**Table of estimated Vickers hardness, elastic constant C12 and transverse speed of sound, crystals of space group P3m1**

Here are estimated Vickers hardness, elastic constant C12 and transverse speed of sound of 15 crystals of space group P3m1. Every number comes from a PBE calculation in GPAW.

\begin{tabular}{lrrr}
\hline
crystal & estimated Vickers hardness (GPa) & C12 (GPa) & transverse speed of sound (km/s) \\
\hline
AlIn2As3 & 4.32 & 36 & 2.42 \\
GaAlAs2 & 5.85 & 43 & 3.00 \\
AlGaInAs3 & 4.96 & 36 & 2.64 \\
Si7Ge5 & 8.44 & 43 & 3.97 \\
AlInAs2 & 4.67 & 40 & 2.59 \\
SiC & 27.81 & 101 & 7.64 \\
Al2AsP & 6.30 & 50 & 3.74 \\
Ga2BP3 & 8.88 & 53 & 3.97 \\
AlIn3N4 & 9.22 & 97 & 3.17 \\
Si3Sn & 6.60 & 42 & 3.52 \\
Si3Ge & 8.78 & 45 & 4.36 \\
AlGa2As3 & 6.02 & 38 & 2.96 \\
Ga3As2P & 6.45 & 40 & 3.02 \\
Si5Sn & 7.72 & 40 & 4.03 \\
GeSn & 3.75 & 30 & 2.17 \\
\hline
\end{tabular}

In most cases, the crystal with the higher estimated Vickers hardness also has the higher transverse speed of sound. AlIn3N4 and Si5Sn do not fit the tendency. The estimated Vickers hardness of AlIn3N4 is higher (9.22 GPa against 7.72 GPa), while its transverse speed of sound is lower (3.17 km/s against 4.03 km/s).